**Table of maximum atomic spin moment and maximum gap near the Fermi level for point defects in crystals that contain nitrogen**

We calculated the maximum atomic spin moment and maximum gap near the Fermi level of 10 point defects in crystals that contain nitrogen. The method was PBE+D3(BJ), and the program was CP2K. The results are in the table. The geometries came from an earlier relaxation with PBEsol.

| crystal | crystal structure | defect | max. spin moment of an atom (μB) | max. gap near the Fermi level (eV) |
|---|---|---|---|---|
| GaAlN2 | Pmc2_1 | Hg-doped, cell of 32 atoms | 0.28 | 2.260 |
| Al2GaN3 | P3m1 | Hg-doped, cell of 24 atoms | 0.32 | 1.620 |
| Si5GeN8 | Pm | O-doped, cell of 28 atoms | 0.39 | 2.038 |
| AlAsN2O | Cc | Hg-doped, cell of 30 atoms | 0.40 | 2.401 |
| Al2GaIn3N6 | Cm | C-doped, cell of 48 atoms | 0.41 | 0.315 |
| Al2Ga2InN5 | Cm | 10% C | 0.42 | 1.431 |
| Mg3NF3 | Pm-3m | N interstitial, cell of 29 atoms | 0.49 | 2.080 |
| InAlN2 | Cm | In vacancy (site 1 of 3), cell of 35 atoms | 0.73 | 0.619 |
| Ge3N4 | I-43d | Ge vacancy, cell of 27 atoms | 0.77 | 0.956 |
| GaInN2 | P3m1 | In vacancy, cell of 35 atoms | 0.82 | 0.220 |

A larger maximum atomic spin moment generally went with a smaller maximum gap near the Fermi level. This was a tendency, not a strict rule. Hg-doped AlAsN2O went against this. Its maximum atomic spin moment was larger than that of Hg-doped Al2GaN3 (0.40 μB against 0.32 μB). Yet its maximum gap near the Fermi level was larger: 2.401 eV against 1.620 eV.

The N interstitial in Mg3NF3 was another exception. Its maximum atomic spin moment was larger than that of C-doped Al2GaIn3N6 (0.49 μB against 0.41 μB). Yet its maximum gap near the Fermi level was larger than that of C-doped Al2GaIn3N6 (2.080 eV against 0.315 eV). Hg-doped AlAsN2O had the largest maximum gap near the Fermi level in the table, 2.401 eV. The In vacancy in GaInN2 had the smallest, 0.220 eV. Among the crystals that contain indium, 4 in all, the maximum gap near the Fermi level averaged 0.646 eV. The remaining crystals averaged 1.892 eV.